**Computed lattice parameter a and density for crystals of space group P3m1 that contain sulfur**

The following table gives calculated values for 11 crystals of space group P3m1 that contain sulfur. The lattice parameter a and density were computed with CHGNet 0.3.0+D3(BJ), and all runs were performed with the chgnet package.

\begin{tabular}{lrr}
\hline
crystal & a (Å) & density (g/cm³) \\
\hline
LiScS2 & 3.88 & 2.4 \\
ZnCdSeS & 4.05 & 5.0 \\
Ga2In6Se5S3 & 3.87 & 5.2 \\
SnSeS & 3.75 & 5.4 \\
ZrSnSe3S & 3.74 & 5.6 \\
ZnHgSeS & 4.04 & 6.5 \\
W2Mo2Se3S5 & 3.21 & 7.2 \\
WMoSe2S2 & 3.22 & 7.5 \\
WMoSe3S & 3.26 & 7.9 \\
W3MoSe5S3 & 3.24 & 8.3 \\
W2Se3S & 3.26 & 9.1 \\
\hline
\end{tabular}

Among all entries, the lattice parameter a is largest for ZnCdSeS, with 4.05 Å, and smallest for W2Mo2Se3S5, with 3.21 Å. Crystals with a higher density tend to have a smaller lattice parameter a, although the relation is not strict. W2Se3S and W2Mo2Se3S5 form an exception: the higher density belongs to W2Se3S (9.1 g/cm³, compared with 7.2 g/cm³), whereas its lattice parameter a (3.26 Å) is larger than that of W2Mo2Se3S5 (3.21 Å). The tendency is not followed by ZnHgSeS and Ga2In6Se5S3 either. For ZnHgSeS the density is 6.5 g/cm³ and for Ga2In6Se5S3 it is 5.2 g/cm³, so that ZnHgSeS has the higher density. Its lattice parameter a, however, is larger: 4.04 Å for ZnHgSeS against 3.87 Å for Ga2In6Se5S3. The 5 crystals that contain tungsten have a mean lattice parameter a of 3.24 Å, compared with 3.89 Å for the others.